In the following table, 10 crystals of space group Pmm2 are compared by their volume per atom and density, as calculated with MACE-MPA-0 in MACE.

```
crystal      volume per atom (Å³)  density (g/cm³)
AlCd2AgTe4                 34.581            5.223
MnFeCo2Ni4                 11.320            8.498
CoCu                       11.434            8.894
Zr3HfTi4Si8                16.405            5.493
Al5GaSb6                   29.890            4.330
MgZn3Te4                   31.027            4.889
MnFeNiPt                   13.188           11.476
In3Ag3SnSb                 24.334            7.750
Sr2ZrNbO6                  14.235            5.312
Nb3Ge4Sn                   20.618            6.926
```

A higher density tends to go with a smaller volume per atom, although the relation is not strict. Against this tendency, the volume per atom of In3Ag3SnSb is larger than that of Sr2ZrNbO6, 24.334 Å³ as opposed to 14.235 Å³, even though In3Ag3SnSb has the higher density of the two (7.750 g/cm³ as opposed to 5.312 g/cm³). Because density is mean atomic mass divided by volume per atom, a larger volume can be outweighed by heavier atoms. This is the case for In3Ag3SnSb, whose atoms average 113.6 u against 45.5 u for Sr2ZrNbO6, making it the denser crystal. The highest density belongs to MnFeNiPt (11.476 g/cm³), the lowest to Al5GaSb6 (4.330 g/cm³). AlCd2AgTe4 and Sr2ZrNbO6 have nearly the same density (5.223 g/cm³ and 5.312 g/cm³), but their volume per atom differs clearly: 34.581 Å³ against 14.235 Å³. Calculations of this kind do not show whether all of these crystals can be made, and some of them exist only on paper.